# Calculated transverse speed of sound, elastic constant C33, density and longitudinal speed of sound for crystals of space group I4/mmm that contain carbon

This page collects calculated values of transverse speed of sound, elastic constant C33, density and longitudinal speed of sound for 13 crystals of space group I4/mmm that contain carbon. All calculations were carried out in UPET with PET-OMAD-S.

| crystal | transverse speed of sound (km/s) | C33 (GPa) | density (g/cm³) | longitudinal speed of sound (km/s) |
|---|---|---|---|---|
| YNi2B2C | 3.743 | 279.2 | 6.3 | 7.0 |
| LuNi2B2C | 2.915 | 322.9 | 8.8 | 5.8 |
| Sc2AlC2 | 5.321 | 324.9 | 3.5 | 8.6 |
| Sc2GaC2 | 4.609 | 343.9 | 4.5 | 7.6 |
| Sc2PC2 | 4.152 | 447.5 | 3.9 | 7.8 |
| Zr2HfC3 | 4.084 | 498.3 | 8.7 | 6.9 |
| ZrHf2C3 | 3.736 | 504.3 | 10.8 | 6.3 |
| HfTi2C3 | 4.530 | 532.7 | 8.0 | 7.6 |
| Hf2NbC3 | 3.805 | 561.1 | 11.4 | 6.4 |
| TaNb2C3 | 3.804 | 571.3 | 10.1 | 6.9 |
| HfTa3C4 | 3.346 | 638.1 | 14.3 | 5.9 |
| HfTa2C3 | 3.400 | 639.1 | 14.1 | 5.9 |
| C | 11.141 | 1188.6 | 3.4 | 16.8 |

The density is highest for HfTa3C4 and lowest for C, with values of 14.3 g/cm³ and 3.4 g/cm³ respectively. There is a general tendency for the density to decrease as the longitudinal speed of sound increases, with some departures from it. One departure concerns Hf2NbC3 and LuNi2B2C. The longitudinal speed of sound is 6.4 km/s for Hf2NbC3 and 5.8 km/s for LuNi2B2C, while the density is 11.4 g/cm³ and 8.8 g/cm³ respectively, so the density of Hf2NbC3 is higher despite the higher longitudinal speed of sound. For the 3 entries that contain tantalum, the density averages 12.8 g/cm³. The corresponding mean for the other entries is 6.9 g/cm³.